For 8 single layers, the ionisation energy and minimum direct gap shown below come from calculations with HSEsol, run in VASP 6.6.1. These values rest on structures that had already been relaxed with a different method, PBEsol.

```
crystal   ionisation energy (eV)  minimum direct gap (eV)
MgCl2                      9.229                     7.44
BiCl3                      8.438                     4.31
GeO                        6.322                     3.26
ZnHgBr4                    7.582                     3.17
WO2                        7.061                     2.71
PbSb2Te4                   5.425                     1.25
Ge4TeSe3                   4.414                     1.11
TiS3                       5.849                     1.08
```

By and large, the higher the ionisation energy, the larger the minimum direct gap. Not every pair fits. With an ionisation energy of 7.582 eV, ZnHgBr4 is ahead of GeO at 6.322 eV, but its minimum direct gap of 3.17 eV is smaller than the 3.26 eV of GeO. MgCl2 tops the list for minimum direct gap with 7.44 eV, while TiS3 comes last with 1.08 eV.